**Worked example: minimum optical phonon frequency, elastic constant C12 and density of crystals of space group P3m1**

Below are 10 crystals of space group P3m1. For each one the minimum optical phonon frequency, elastic constant C12 and density were calculated with EAM, using LAMMPS 22 Jul 2025.

| crystal | min. optical phonon at Γ (cm⁻¹) | C12 (GPa) | density (g/cm³) |
|---|---|---|---|
| Al6NiCuPt2 | 37.15 | 99.4 | 7.068 |
| Ta2Cu3Ag | 23.44 | 216.6 | 12.358 |
| CoNiPt | 82.08 | 155.9 | 14.174 |
| FeCo3Pt2 | 23.50 | 182.0 | 13.792 |
| Fe8W3Mo | 91.06 | 172.5 | 11.764 |
| Al2CuPt2 | 53.14 | 129.9 | 10.891 |
| CoNiPd | 87.48 | 122.7 | 9.881 |
| Al2NiCuPt | 37.45 | 101.1 | 8.424 |
| AlCuPt2 | 57.06 | 162.4 | 13.982 |
| TaFe8W3 | 88.82 | 176.8 | 12.688 |

There is a trend. A higher elastic constant C12 tends to go with a higher density. Ta2Cu3Ag has a higher elastic constant C12 than CoNiPt (216.6 GPa against 155.9 GPa). Yet its density is lower: 12.358 g/cm³ against 14.174 g/cm³. The mean elastic constant C12 is 119.8 GPa for the 4 crystals that contain nickel. For the others it is 173.4 GPa. Of all the crystals, Ta2Cu3Ag has the highest elastic constant C12. It is 216.6 GPa. At the other end stands Al6NiCuPt2, with 99.4 GPa.